The table below lists the volume per atom, band gap and electronic permittivity of 10 crystals that contain fluorine, calculated with r2SCAN in the unnamed code.

```
crystal                    volume per atom (Å³)  band gap (eV)  electronic relative permittivity
Ba2CuO2F (R-3m)                            21.5            2.5                              3.49
Cd2HF3 (Pn-3m)                             12.8            3.3                              3.31
Ba2IBrF2 (P4mm)                            27.8            4.9                              3.23
ZrIn2F6 (C2/m)                             19.4            2.9                              3.19
Ca4Cl5F3 (Pm)                              19.6            5.5                              2.84
CsZnF3 (cubic perovskite)                  15.0            4.6                              2.64
CaF2 (P-62m)                               12.1            7.9                              2.35
CsRb3F4 (Pm-3m)                            23.7            5.9                              2.10
MgF2 (P4_2/mnm)                            10.8            8.1                              1.95
NaMgF3 (Pnma)                              11.1            8.0                              1.90
```

The electronic permittivity ranged from 1.90 for NaMgF3 to 3.49 for Ba2CuO2F. In most cases, the crystals with the higher electronic permittivity showed the smaller band gap. Comparing Cd2HF3 with ZrIn2F6 gave an exception. Cd2HF3 had a higher electronic permittivity, 3.31 against 3.19, and still a band gap that was larger, 3.3 eV against 2.9 eV.